Calculated values of shear modulus and minimum optical phonon frequency are tabulated for 16 crystals that contain hafnium. The method is PET-OMat-S+D3(BJ) and the program UPET.

| crystal | structure | shear modulus (GPa) | min. optical phonon at Γ (cm⁻¹) |
|---|---|---|---|
| HfSn3Se4S4 | Pm | 18.23 | 37.35 |
| HfSn2SeS5 | Cm | 21.56 | 42.62 |
| HfSnSe2S2 | P2/m | 22.00 | 44.90 |
| Hf2TeSeS2 | Pm | 24.92 | 60.18 |
| ZrHfN2Cl2 | C2/m | 25.84 | 111.74 |
| Hf3SeS5 | Cm | 26.25 | 51.56 |
| ZrHf2SeS5 | Cm | 27.66 | 59.20 |
| Hf2Se3S | C2/m | 28.05 | 46.40 |
| Hf3Si3As8 | C2 | 29.56 | 40.46 |
| HfSiC2 | R3m | 46.11 | 121.92 |
| Hf3Si3N8 | Imm2 | 47.79 | 72.31 |
| HfPtGe | half-Heusler | 59.72 | 169.12 |
| Hf2InPt2Sb | I-42d | 67.92 | 95.05 |
| HfPtSi | half-Heusler | 72.54 | 186.90 |
| Hf3Si6Ge3N16 | P1 | 74.53 | 81.33 |
| ZrHfNi2Sn2 | R3m | 79.48 | 114.65 |

The minimum optical phonon frequency and the shear modulus tend to rise together. Hf2TeSeS2 and Hf3Si3As8 go against this: Hf2TeSeS2 has the higher minimum optical phonon frequency (60.18 cm⁻¹ against 40.46 cm⁻¹), yet its shear modulus is lower (24.92 GPa against 29.56 GPa).

Calculations of this kind do not show whether all of these crystals can be made, and some exist only on paper.